Using LAK in VASP, we computed the minimum direct gap, density and volume per atom of 9 crystals that contain magnesium. The table summarizes these results. The mean atomic mass is not a computed result. It follows directly from the chemical formula.

| crystal | structure | mean atomic mass (u) | minimum direct gap (eV) | density (g/cm³) | volume per atom (Å³) |
|---|---|---|---|---|---|
| KMgAs | P4/nmm | 46.1 | 2.06 | 2.9 | 26.768 |
| Mg3ZnS4 | P4/mmm | 33.3 | 2.48 | 3.2 | 17.455 |
| MgPb2TeO6 | Fm-3m | 66.2 | 3.49 | 8.4 | 13.037 |
| KMgF3 | cubic perovskite | 24.1 | 8.66 | 3.2 | 12.433 |
| MgO | P4_2/mnm | 20.2 | 4.27 | 2.7 | 12.380 |
| MgAg2C2O6 | R-3 | 32.7 | 2.29 | 4.8 | 11.318 |
| MgGeO3 | Cm | 29.0 | 0.95 | 4.4 | 10.957 |
| MgSiN2 | R3m | 20.1 | 2.42 | 3.1 | 10.873 |
| Mg3ZnO4 | Pmmm | 25.3 | 4.49 | 4.4 | 9.484 |

At 26.768 Å³, KMgAs shows the largest volume per atom of the set. Mg3ZnO4 shows the smallest, with 9.484 Å³. In most cases, the crystals with a higher mean atomic mass also have a larger volume per atom. The trend does not hold for MgAg2C2O6 and KMgF3. MgAg2C2O6 has a mean atomic mass of 32.7 u, which is higher than the 24.1 u of KMgF3. Its volume per atom of 11.318 Å³ is still smaller than the 12.433 Å³ of KMgF3. The 5 crystals that contain oxygen have a mean volume per atom of 11.435 Å³. The remaining crystals average 16.882 Å³.